For each of the 13 films that contain bismuth below, the ionisation energy, electron affinity and band gap were calculated with HSE06@PBE, using GPAW. The geometries come from an earlier relaxation with r2SCAN.

| crystal | crystal structure | film | ionisation energy (eV) | electron affinity (eV) | band gap (eV) |
|---|---|---|---|---|---|
| CaZnBiF(100) | P4/nmm | 8.4 Å | 2.92 | 2.37 | 0.6 |
| Ca4Bi2O(100) | I4/mmm | 9.4 Å | 3.27 | 2.62 | 0.6 |
| KMgBi(100) | P4/nmm | 7.3 Å | 3.88 | 3.04 | 0.8 |
| Li9Bi2Sb(001) | Immm | 21.0 Å | 4.20 | 3.10 | 1.1 |
| KBiS2(11-20) | R-3m | 8.3 Å | 4.86 | 2.14 | 2.7 |
| NaBiS2(11-20) | R-3m | 8.1 Å | 5.23 | 2.69 | 2.5 |
| Bi2SeO2(101) | I4/mmm | 3.7 Å | 5.60 | 3.23 | 2.4 |
| CdBiS2Br(100) | C2/m | 6.6 Å | 5.69 | 3.90 | 1.8 |
| BiSeI(010) | Pnma | 4.2 Å | 6.64 | 3.79 | 2.9 |
| BiSI(010) | Pnma | 4.2 Å | 6.87 | 3.85 | 3.0 |
| BiPO4(001) | Cmcm | 3.6 Å | 8.18 | 3.58 | 4.6 |
| SrBi2O6(11-20) | P-31m | 8.4 Å | 8.25 | 5.95 | 2.3 |
| NaBiF6(001) | Fm-3m | 13.0 Å | 11.79 | 6.53 | 5.3 |

On the whole, the electron affinity tends to be larger where the ionisation energy is higher. The tendency does not hold for BiPO4(001) and CdBiS2Br(100). Although BiPO4(001) has a higher ionisation energy (8.18 eV, against 5.69 eV for CdBiS2Br(100)), its electron affinity of 3.58 eV is smaller than the 3.90 eV of CdBiS2Br(100). Of the crystals listed, NaBiF6(001) has the largest electron affinity (6.53 eV) and KBiS2(11-20) the smallest (2.14 eV).